We calculated the maximum zone-centre phonon frequency without LO shift, elastic constant C33 and minimum optical phonon frequency of 13 crystals of space group R3m with MACE-MPA-0, using MACE. The table collects the results.

| crystal | max. phonon at Γ, no LO shift (cm⁻¹) | C33 (GPa) | min. optical phonon at Γ (cm⁻¹) |
|---|---|---|---|
| Hf2Ta3V2C7 | 690 | 555 | 67.3 |
| YSc2AlN4 | 656 | 416 | 118.2 |
| Sc2Hf3C4O | 645 | 355 | 67.6 |
| CoNi2Cu | 271 | 345 | 91.6 |
| TaNb2VC3 | 630 | 326 | 78.0 |
| MnCoNi2 | 240 | 322 | 100.5 |
| CoNi3Cu4 | 264 | 302 | 47.2 |
| Zn6CdO7 | 554 | 209 | 33.9 |
| Be3CdTe2S2 | 516 | 126 | 44.6 |
| AlIn3SbP3 | 363 | 116 | 57.8 |
| LuYBiP | 254 | 93 | 88.0 |
| Ga2In2Sb3As | 215 | 85 | 31.5 |
| InBiSbAs | 122 | 53 | 50.6 |

Crystals with a higher maximum zone-centre phonon frequency without LO shift mostly have a higher elastic constant C33 too. AlIn3SbP3 and MnCoNi2 go against this. AlIn3SbP3 has the higher maximum zone-centre phonon frequency without LO shift, 363 cm⁻¹ to 240 cm⁻¹, while its elastic constant C33 of 116 GPa is lower than the 322 GPa of MnCoNi2. Zn6CdO7 and CoNi2Cu also break the tendency. Zn6CdO7 has the higher maximum zone-centre phonon frequency without LO shift of the two, 554 cm⁻¹ against 271 cm⁻¹, while its elastic constant C33 of 209 GPa is lower than the 345 GPa of CoNi2Cu. The maximum zone-centre phonon frequency without LO shift ranges from 122 cm⁻¹ for InBiSbAs up to 690 cm⁻¹ for Hf2Ta3V2C7.